Defect formation energy, maximum shift of a host atom and outward shift of the neighbours of boron vacancies

Below are defect formation energy, maximum shift of a host atom and outward shift of the neighbours of 10 boron vacancies. All values come from MACE-MPA-0 calculations in MACE.

```
crystal,crystal structure,defect,defect formation energy (eV),max. shift of a host atom (Å),mean outward shift of neighbours (Å)
Fe2B,I4/mcm,"B vacancy, cell of 23 atoms",1.67,0.0,-0.007
CrFeB4,P-6m2,"B vacancy (site 1 of 2), cell of 23 atoms",2.04,0.1,-0.035
Al2FeB6,C2/m,"B vacancy (site 1 of 3), cell of 26 atoms",1.25,0.3,0.053
B6P,R-3m,"B vacancy (next to 6 B), cell of 27 atoms",2.21,0.2,0.036
FeNiB2,Amm2,"B vacancy (site 2 of 2), cell of 23 atoms",0.39,0.1,-0.054
B3PN2,P3m1,"B vacancy (next to 3 N), cell of 23 atoms",2.69,0.1,0.123
TaB2,P6/mmm,"B vacancy, +0.75% biaxial strain in the (0001) plane, cell of 23 atoms",0.35,0.0,0.007
Mg3BN3,P4/mmm,"B vacancy, cell of 55 atoms",3.77,0.4,0.360
AlBP2,R3m,"B vacancy, cell of 27 atoms",-0.01,1.7,-0.305
LaB6,Pm-3m,"B vacancy, cell of 27 atoms",2.64,0.0,0.010
```

A larger outward shift of the neighbours generally goes with a higher defect formation energy in this set. The trend does not hold for the B vacancy in Al2FeB6 and the B vacancy in CrFeB4. With 0.053 Å against -0.035 Å, the outward shift of the neighbours of the B vacancy in Al2FeB6 is larger, while its defect formation energy, 1.25 eV against 2.04 eV, is lower. The defect formation energy ranges from -0.01 eV for the B vacancy in AlBP2 to 3.77 eV for the B vacancy in Mg3BN3.

The defects are neutral, and their energies are for atoms exchanged with the pure elements.